**Volume per atom and density of states near the Fermi level of crystals of space group Pm**

I ran 10 crystals of space group Pm through SIESTA 5.4.2 at the PW91 level. The table gives their volume per atom and density of states near the Fermi level. Volumes from PW91 are usually a bit larger than measured ones, and densities therefore a bit too low. Not all of these crystals may be possible to make. The calculations do not show that, and some exist only on paper.

| crystal | volume per atom (Å³) | DOS within 0.2 eV of the Fermi level (states/eV per atom) |
|---|---|---|
| TaNbCN | 11.3 | 0.555 |
| Co2Ni2Si3Ge | 12.5 | 0.369 |
| TiNi2IrSi4 | 13.2 | 0.318 |
| ZrCoNi2Si4 | 13.6 | 0.486 |
| Ni2Pt2Si3Ge | 14.4 | 0.338 |
| NiPd2PtSi4 | 14.6 | 0.280 |
| TiPd2IrSi4 | 14.8 | 0.297 |
| NiPd3Si3Ge | 14.9 | 0.300 |
| HfTi3Si4 | 15.6 | 0.305 |
| Cu2Ag3AuSn2 | 17.9 | 0.277 |

TaNbCN has the smallest volume per atom here, 11.3 Å³. At the other end is Cu2Ag3AuSn2, with 17.9 Å³. Volume per atom and density of states near the Fermi level tend to go opposite ways. Where the volume per atom is larger, the density of states near the Fermi level is usually lower. Compare HfTi3Si4 with NiPd2PtSi4. HfTi3Si4 has a larger volume per atom (15.6 Å³ against 14.6 Å³). Its density of states near the Fermi level, though, is higher: 0.305 states/eV per atom against 0.280 states/eV per atom.